This table gives the ionisation energy and electron affinity of 9 films with (11-20) faces. All values were calculated with r2SCAN using VASP. All calculations used structures that had previously been relaxed with PBEsol.

<table>
<tr><th>crystal</th><th>crystal structure</th><th>film</th><th>ionisation energy (eV)</th><th>electron affinity (eV)</th></tr>
<tr><td>AlInSbN(11-20)</td><td>P3m1</td><td>5.8 Å</td><td>4.782</td><td>4.7</td></tr>
<tr><td>Hg5Se4S(11-20)</td><td>R3m</td><td>6.5 Å</td><td>5.509</td><td>4.5</td></tr>
<tr><td>ZnHgS2(11-20)</td><td>–</td><td>8 Å, S at the surface</td><td>6.094</td><td>4.3</td></tr>
<tr><td>MgGeN2(11-20)</td><td>P3m1</td><td>9.6 Å</td><td>5.014</td><td>3.9</td></tr>
<tr><td>Ge3TeSeS(11-20)</td><td>P3m1</td><td>4.0 Å</td><td>5.039</td><td>3.8</td></tr>
<tr><td>In2AsN(11-20)</td><td>R3m</td><td>3.9 Å</td><td>5.443</td><td>3.8</td></tr>
<tr><td>SrAl2Si2(11-20)</td><td>P-3m1</td><td>6.3 Å</td><td>3.823</td><td>3.8</td></tr>
<tr><td>TaWN2(11-20)</td><td>P3m1</td><td>6.1 Å</td><td>3.836</td><td>3.8</td></tr>
<tr><td>Y2ScAlO6(11-20)</td><td>–</td><td>8 Å, O at the surface</td><td>6.309</td><td>2.1</td></tr>
</table>

I could not identify a clear trend linking the ionisation energies to the electron affinities in this set. Y2ScAlO6(11-20) has the highest ionisation energy in the table, at 6.309 eV, while the lowest ionisation energy, 3.823 eV, belongs to SrAl2Si2(11-20).